All values in the table were calculated with PET-OMAD-S using UPET. They cover the mean nearest-neighbour distance and surface energy of 15 films with (001) faces that contain tungsten.

| crystal | crystal structure | film | mean nearest-neighbour distance (Å) | surface energy (J/m²) |
|---|---|---|---|---|
| MgWO4(001) | P2/c | 5.0 Å | 1.8075 | 0.9 |
| ZnWO4(001) | P2/c | 7.5 Å | 1.8442 | 1.2 |
| AlWO4(001) | P2_1/c | 10.0 Å | 1.8679 | 1.5 |
| WO2(001) | rutile | 6.7 Å | 1.9328 | 1.8 |
| WMo2Si6(001) | C222 | 13.1 Å | 2.5032 | 1.8 |
| HfWO4(001) | P2_1 | 10.3 Å | 2.0003 | 2.1 |
| Ta2WSi6(001) | C222 | 6.6 Å | 2.5682 | 2.2 |
| WSi2(001) | I4/mmm | 3.9 Å | 2.5627 | 2.5 |
| NbW2Si6(001) | C2/m | 9.0 Å | 2.5206 | 2.7 |
| WMo6(001) | C2/m | 5.2 Å | 2.5211 | 3.3 |
| VW2(001) | Fmmm | 6.5 Å | 2.5801 | 3.3 |
| W2Mo5(001) | C2/m | 10.5 Å | 2.6004 | 3.4 |
| WC(001) | Cmcm | 4.5 Å | 1.9960 | 3.6 |
| AlW2(001) | Fmmm | 19.6 Å | 2.6709 | 3.9 |
| W(001) | bcc | 11.2 Å | 2.6706 | 4.3 |

Of all entries, the mean nearest-neighbour distance is largest for AlW2(001), at 2.6709 Å, and smallest for MgWO4(001), at 1.8075 Å. The surface energy follows the mean nearest-neighbour distance in most cases: a larger mean nearest-neighbour distance, a higher surface energy. Compare Ta2WSi6(001) and WC(001): mean nearest-neighbour distance 2.5682 Å and 1.9960 Å, surface energy 2.2 J/m² and 3.6 J/m². Despite the larger mean nearest-neighbour distance, Ta2WSi6(001) has the lower surface energy. WMo2Si6(001) and WMo6(001) have nearly the same mean nearest-neighbour distance (2.5032 Å and 2.5211 Å) but clearly different surface energies (1.8 J/m² and 3.3 J/m²).